Crystals of four elements and their calculated effective hole mass, band gap and effective electron mass

Listed below are the calculated effective hole mass, band gap and effective electron mass of 10 crystals of four elements. All values come from revPBE+D3(BJ) calculations carried out in CP2K. Before these calculations, the structures were relaxed with PBE.

| crystal | hole mass (mₑ) | band gap (eV) | electron mass (mₑ) |
|---|---|---|---|
| SrMgTeO (Cmcm) | 0.531 | 1.8 | 0.24 |
| SrZnTeO (Cmcm) | 0.323 | 1.4 | 0.19 |
| Na5SrCaP3 (I-4m2) | 0.842 | 0.7 | 0.17 |
| Zn4CdSe2S3 (Cm) | 0.301 | 1.4 | 0.13 |
| Mg3Zn4CdSe8 (P3m1) | 0.338 | 1.4 | 0.12 |
| Zn3Cd2Se2S3 (Cm) | 0.284 | 1.2 | 0.12 |
| SrCdTeO (Cmcm) | 0.189 | 0.4 | 0.11 |
| Zn2Cd3Se2S3 (Cm) | 0.283 | 1.0 | 0.11 |
| MgZnCd2Te4 (Cm) | 0.231 | 1.1 | 0.10 |
| MgZn4Cd3Se8 (P3m1) | 0.273 | 1.0 | 0.10 |

The effective hole mass is largest for Na5SrCaP3, at 0.842 mₑ, and smallest for SrCdTeO, at 0.189 mₑ. The effective electron mass broadly follows the effective hole mass: where the effective hole mass is larger, the effective electron mass is mostly larger too. One exception concerns MgZn4Cd3Se8 and SrCdTeO. The effective hole mass is larger for MgZn4Cd3Se8 (0.273 mₑ) than for SrCdTeO (0.189 mₑ), while the effective electron mass of MgZn4Cd3Se8, at 0.10 mₑ, is smaller than that of SrCdTeO, at 0.11 mₑ. Separating the 7 crystals that contain cadmium from the rest gives a mean effective hole mass of 0.271 mₑ for the former and 0.565 mₑ for the latter.